Volume per atom, minimum direct gap and density of crystals of two elements

We collect here the volume per atom, minimum direct gap and density of 8 crystals of two elements. PBE calculations in SIESTA provide every value.

| crystal | structure | volume per atom (Å³) | minimum direct gap (eV) | density (g/cm³) |
|---|---|---|---|---|
| AlN | P6_3/mmc | 10.0 | 3.46 | 3.4 |
| Nb2O5 | P2/m | 14.1 | 2.32 | 4.5 |
| BaF2 | fluorite | 20.2 | 6.76 | 4.8 |
| CuCl | wurtzite | 20.4 | 0.96 | 4.0 |
| Si7Sn | P-43m | 22.4 | 0.23 | 2.9 |
| CsF | CsCl type | 23.8 | 6.15 | 5.3 |
| BaS | NiAs type | 33.3 | 2.34 | 4.2 |
| BaI2 | fluorite | 48.4 | 3.95 | 4.5 |

The minimum direct gap ranges from 0.23 eV for Si7Sn to 6.76 eV for BaF2. The table shows a tendency for the minimum direct gap to increase along with the density. Compare Nb2O5 with AlN: the density of Nb2O5, 4.5 g/cm³, exceeds that of AlN, 3.4 g/cm³, yet the minimum direct gap of Nb2O5, 2.32 eV, is smaller than the 3.46 eV of AlN.